## Calculated maximum gap near the Fermi level and maximum atomic spin moment of point defects in crystals that contain sodium

For 13 point defects in crystals that contain sodium, the table gives the maximum gap near the Fermi level and maximum atomic spin moment. The calculations used PBE as implemented in CP2K. We took the structures from earlier relaxations with r2SCAN.

```
crystal     crystal structure                                      defect  max. gap near the Fermi level (eV)  max. spin moment of an atom (μB)
Na2SeO4                  Fddd                Se vacancy, cell of 27 atoms                                 2.0                               1.5
KNa4Cl5                  R-3m                  Cd-doped, cell of 30 atoms                                 3.1                               0.8
KNaCl2                 P4/mmm                  Se-doped, cell of 32 atoms                                 3.2                               0.9
NaReO4                 I4_1/a            H interstitial, cell of 25 atoms                                 2.8                               0.7
K2NaAlF6                Fm-3m                  Zn-doped, cell of 40 atoms                                 4.9                               1.1
Na3ClO                  Pm-3m                   S-doped, cell of 40 atoms                                 2.3                               0.2
Na3LiAl4O8                 C2  Na vacancy (site 2 of 2), cell of 31 atoms                                 4.0                               0.1
KNaSe            half-Heusler                  Sb-doped, cell of 24 atoms                                 1.0                               0.9
Na2MgC2O6                 R-3                  Cl-doped, cell of 44 atoms                                 1.7                               0.6
Na3VO4                  I-42m                  Ti-doped, cell of 32 atoms                                 3.7                               0.3
Na3SbO4                 P-43n                  Sn-doped, cell of 32 atoms                                 2.4                               0.2
Na2MoO4                spinel                  Nb-doped, cell of 28 atoms                                 4.0                               0.2
NaTi2BiO6                  R3                Bi vacancy, cell of 39 atoms                                 1.6                               0.2
```

The maximum gap near the Fermi level ranges from 1.0 eV for Sb-doped KNaSe to 4.9 eV for Zn-doped K2NaAlF6. In this set, the maximum atomic spin moment does not follow the maximum gap near the Fermi level in any clear way.